# Crystals that contain nitrogen: density, minimum direct gap and mean nearest-neighbour distance

Calculations with vdW-DF-cx in SIESTA gave density, minimum direct gap and mean nearest-neighbour distance for 10 crystals that contain nitrogen. The results are listed below. The column for mean atomic mass is not a result of the calculations. It is taken from the formula.

| crystal | structure | density (g/cm³) | minimum direct gap (eV) | mean atomic mass (u) | mean nearest-neighbour distance (Å) |
|---|---|---|---|---|---|
| Ga2InN3 | P3m1 | 6.3 | 0.4 | 49.38 | 1.99 |
| Y3GaN4 | R-3m | 6.1 | 1.3 | 49.06 | 2.35 |
| La3Si2N3O4 | Immm | 6.8 | 1.5 | 48.24 | 2.10 |
| Sr2HN | R-3m | 4.1 | 1.9 | 47.56 | 2.63 |
| GaN | zinc blende | 6.0 | 1.6 | 41.87 | 1.96 |
| ZnGeN2 | P2_1/c | 5.6 | 1.6 | 41.51 | 1.91 |
| ScGaN2 | R-3m | 5.6 | 2.8 | 35.67 | 2.18 |
| ZnSiN2 | Pna2_1 | 4.8 | 3.7 | 30.37 | 1.82 |
| GaBN2 | P-6m2 | 3.8 | 1.9 | 27.14 | 1.71 |
| AlGaB2N4 | Amm2 | 4.3 | 3.2 | 21.79 | 1.70 |

A higher density mostly goes with a higher mean atomic mass. ScGaN2 does not follow this. Its density is higher than that of Sr2HN, 5.6 g/cm³ against 4.1 g/cm³. Yet its mean atomic mass is lower: 35.67 u against 47.56 u. Volume per atom: 19.43 Å³ for Sr2HN, 10.51 Å³ for ScGaN2. This difference outweighs the heavier atoms of Sr2HN. So Sr2HN is less dense. Density is mean atomic mass over volume per atom. The density is highest for La3Si2N3O4 (6.8 g/cm³) and lowest for GaBN2 (3.8 g/cm³).